# Values of ionisation energy and electron affinity across films with (11-20) faces

Calculations with PBE+D3(BJ) in SIESTA give the ionisation energy and electron affinity of 10 films with (11-20) faces, collected in the table. The structures used here were obtained from an earlier relaxation with PBEsol.

| crystal | crystal structure | film | ionisation energy (eV) | electron affinity (eV) |
|---|---|---|---|---|
| GaN(11-20) | R-3m | 6.3 Å | 4.1 | 3.5 |
| GaInSb2(11-20) | P3m1 | 8.9 Å | 4.6 | 3.6 |
| Al5Sb4As(11-20) | R3m | 6.4 Å | 4.8 | 4.8 |
| HgCdTe2(11-20) | P3m1 | 9.2 Å | 5.1 | 3.6 |
| In2AsP(11-20) | R3m | 4.2 Å | 5.2 | 3.4 |
| GaInN2(11-20) | P3m1 | 6.7 Å | 5.4 | 4.3 |
| Cd2AsBr(11-20) | P3m1 | 4.4 Å | 5.5 | 3.4 |
| LiAlO2(11-20) | R-3m | 8.4 Å | 5.9 | 2.2 |
| MgZnSeS(11-20) | R3m | 8.0 Å | 6.0 | 3.3 |
| Na3I2Br(11-20) | P-6m2 | 4.3 Å | 6.3 | 1.8 |

At the extremes of ionisation energy lie Na3I2Br(11-20), with 6.3 eV, and GaN(11-20), with 4.1 eV. In most cases, the electron affinity is smaller where the ionisation energy is higher. GaInN2(11-20) departs from this trend: its ionisation energy of 5.4 eV exceeds the 4.1 eV of GaN(11-20), yet its electron affinity of 4.3 eV is larger than the 3.5 eV of GaN(11-20). The 3 crystals that contain gallium have a mean ionisation energy of 4.7 eV, the others one of 5.5 eV.